The table that follows gathers 15 crystals that contain selenium together with their minimum optical phonon frequency and formation energy. The values are not measured but calculated, with PET-MAD-S 1.6+D3(BJ) as implemented in UPET 0.3.1.

| crystal | structure | min. optical phonon at Γ (cm⁻¹) | formation energy (eV/atom) |
|---|---|---|---|
| Al8Te2Se3S3 | P3m1 | 10.93 | -0.76 |
| MoTeSe | Pmn2_1 | 12.39 | -0.45 |
| Hf4SeS7 | P3m1 | 14.41 | -1.86 |
| TiSn3Se4S4 | P3m1 | 17.38 | -0.72 |
| Cd3HgSe2S2 | Pmm2 | 22.20 | -0.66 |
| HfGeSeS3 | P3m1 | 23.04 | -1.01 |
| Zr3SnSe6S2 | Pm | 24.26 | -1.34 |
| Be2Cd2SeS3 | Pmm2 | 34.03 | -0.93 |
| GaIn5Se6 | Cm | 38.16 | -0.66 |
| InSb3Te4Se2 | Pm | 41.31 | -0.29 |
| Hf3Se2S4 | C2/m | 52.32 | -1.78 |
| TiSn3Se2S6 | Cm | 55.00 | -0.78 |
| ZrSeS | C2/m | 60.39 | -1.73 |
| BaCd2SeC | P3m1 | 72.48 | -0.22 |
| PtSnSe2S2 | C2/m | 87.84 | -0.48 |

For these crystals, minimum optical phonon frequency and formation energy seem to vary independently of one another. Of the crystals in the table, PtSnSe2S2 has the highest minimum optical phonon frequency, 87.84 cm⁻¹, and Al8Te2Se3S3 the lowest, 10.93 cm⁻¹.

These results do not tell us which of the crystals can be made in practice. Several of them exist only as calculated structures.